Table of mean nearest-neighbour distance and minimum direct gap for crystals that contain silicon

This table covers 18 crystals that contain silicon. For each crystal it gives mean nearest-neighbour distance and minimum direct gap, as calculated with PBEsol in VASP 6.6.1. These results say nothing about whether each crystal can be synthesized. Some of the crystals exist only on paper.

| crystal | structure | mean nearest-neighbour distance (Å) | minimum direct gap (eV) |
|---|---|---|---|
| Si2Sn | Pm | 2.4360 | 0.2 |
| Si6GeSn | R3m | 2.4016 | 0.2 |
| Mg6SiO8 | P6_3mc | 1.8298 | 0.6 |
| MgCu2SiTe4 | I-4 | 2.5747 | 0.6 |
| TiSiO4 | Pmmm | 1.8361 | 1.2 |
| Zn4SiSnO8 | C2/m | 1.9021 | 1.4 |
| K2Ag2SiGeO6 | C2 | 1.9337 | 1.4 |
| Si4GeC5 | I-4m2 | 1.8993 | 1.4 |
| MgSiO3 | Cm | 1.7443 | 1.6 |
| MgAg2SiS4 | I-4 | 2.2705 | 1.9 |
| Zr3SiGe2N8 | Pm | 1.8771 | 2.0 |
| HfSi2Ge4SnO16 | C2/m | 1.8678 | 2.1 |
| Sc2Ga2SiO8 | C2/m | 1.8436 | 3.2 |
| LuInSi2O7 | C2 | 1.7331 | 3.5 |
| HfSiO4 | P2 | 1.7091 | 4.7 |
| ZrSiO4 | Imm2 | 1.7062 | 5.0 |
| ZrSi3O8 | P3 | 1.6467 | 5.2 |
| SiO2 | P2_1/c | 1.6163 | 5.6 |

A larger minimum direct gap mostly goes with a smaller mean nearest-neighbour distance. This is a tendency, not a strict rule. One exception is MgAg2SiS4. Its minimum direct gap of 1.9 eV exceeds the 0.6 eV of Mg6SiO8. Its mean nearest-neighbour distance, 2.2705 Å, is nevertheless larger than the 1.8298 Å of Mg6SiO8. The mean minimum direct gap is 4.1 eV for crystals that contain zirconium. There are 3 of them. The remaining crystals average 2.0 eV.